# Calculated density of states near the Fermi level, density and volume per atom of crystals that contain tantalum

This table records the density of states near the Fermi level, density and volume per atom calculated for 9 crystals that contain tantalum. SIESTA was used with LDA throughout.

| crystal | DOS within 0.2 eV of the Fermi level (states/eV per atom) | density (g/cm³) | volume per atom (Å³) |
|---|---|---|---|
| TaCu (WC type) | 0.625 | 14.1 | 14.42 |
| TiTaWSi6 (P2) | 0.340 | 7.9 | 13.55 |
| Ta2W (P-3m1) | 0.899 | 18.3 | 16.47 |
| TiTaW2 (P4/mmm) | 1.159 | 15.7 | 15.73 |
| TaReSe4 (P2/m) | 0.322 | 9.5 | 19.83 |
| HfTaSi2 (P4/mmm) | 0.531 | 10.1 | 17.08 |
| TaW (R-3m) | 0.851 | 18.1 | 16.69 |
| Ta2MoN3 (P-6m2) | 0.381 | 13.5 | 10.25 |
| TaO2 (CdI2 type) | 0.672 | 9.9 | 11.87 |

Crystals with a higher density mostly had a higher density of states near the Fermi level as well. Ta2MoN3 and TaO2 went against this. With a density of 13.5 g/cm³, Ta2MoN3 exceeded TaO2, at 9.9 g/cm³, yet the density of states near the Fermi level of Ta2MoN3 was 0.381 states/eV per atom and thus lower than the 0.672 states/eV per atom of TaO2. No crystal in the table had a density of states near the Fermi level above that of TiTaW2, which was 1.159 states/eV per atom, or below that of TaReSe4, which was 0.322 states/eV per atom.